Using PBEsol as implemented in Quantum ESPRESSO, the Poisson's ratio, volume per atom, minimum optical phonon frequency and band gap were calculated for 15 crystals that contain gallium. The results are shown below.

```
crystal        structure  Poisson's ratio  volume per atom (Å³)  min. optical phonon at Γ (cm⁻¹)  band gap (eV)
AlGa2N3            I-4m2            0.263                 11.08                              172          2.391
LiGaTe2            I-42d            0.315                 29.27                               42          1.656
ZrGaAu      half-Heusler            0.323                 20.10                              166          0.623
NbGaPt      half-Heusler            0.327                 17.93                              191          0.484
GaBP2                R3m            0.209                 15.61                              123          0.295
AlGa2As2N          I-4m2            0.285                 18.38                               71          0.000
Ga2BSbAs2          I-4m2            0.266                 21.08                               52          0.000
Ga3InSb4           P-43m            0.277                 29.94                               43          0.000
Ga4SbAs3           P-43m            0.250                 24.11                               64          0.000
AlGaIn2Sb4          P3m1            0.288                 31.59                               27          0.000
Li2GaRh            F-43m            0.314                 12.90                              185          0.000
ScGa3         Cu3Au type            0.275                 16.55                              133          0.000
Ca3Ga              Fm-3m            0.286                 29.09                               78          0.000
Ga2SbAs            P-4m2            0.255                 25.57                               59          0.000
Al2GaBi2P           Imm2            0.273                 27.48                               38          0.000
```

The Poisson's ratio ranges from 0.209 for GaBP2 up to 0.327 for NbGaPt. Knowing the band gap of a crystal here tells us little about its Poisson's ratio.